The table holds 12 crystals that contain cadmium. It lists their band gaps. GPAW 26.7.0 was used to compute these with GLLB-SC. Before these calculations, the structures had been relaxed with LDA. The mean atomic mass is not a calculated result. It follows from the formula.

\begin{tabular}{lrrr}
\hline
crystal & structure & band gap (eV) & mean atomic mass (u) \\
\hline
ZnCd3Te2Se2 & Cmm2 & 1.38 & 101.97 \\
ZnCd2Te2S & Imm2 & 1.50 & 96.24 \\
ZnCdSe2 & P3m1 & 1.75 & 83.93 \\
Zn2CdSe3 & P3m1 & 1.83 & 80.01 \\
BaCdPF & P4/nmm & 1.97 & 74.93 \\
ZnCd3S4 & Cm & 2.60 & 66.36 \\
Zn2CdS3 & P3m1 & 2.97 & 56.56 \\
K4CdP2 & R-3m & 3.05 & 47.25 \\
CdSnO3 & R-3 & 3.12 & 55.82 \\
MgCdS2 & P3m1 & 3.79 & 50.21 \\
Mg3CdSe3S & R3m & 4.06 & 56.79 \\
Rb4Ca3CdCl12 & Im-3m & 7.61 & 50.00 \\
\hline
\end{tabular}

Crystals with a larger band gap mostly have a lower mean atomic mass. This is a tendency, not a strict rule. Compare Mg3CdSe3S with K4CdP2. The band gap is larger for Mg3CdSe3S, at 4.06 eV against 3.05 eV. The mean atomic mass of Mg3CdSe3S, 56.79 u, is nevertheless higher than that of K4CdP2, 47.25 u. The largest band gap belongs to Rb4Ca3CdCl12, with 7.61 eV. The smallest belongs to ZnCd3Te2Se2, with 1.38 eV. Among the crystals here, 6 contain zinc. For these, the band gap averages 2.00 eV. For all others it averages 3.93 eV. Calculations of this kind do not show whether all of these crystals can be made. Some exist only on paper.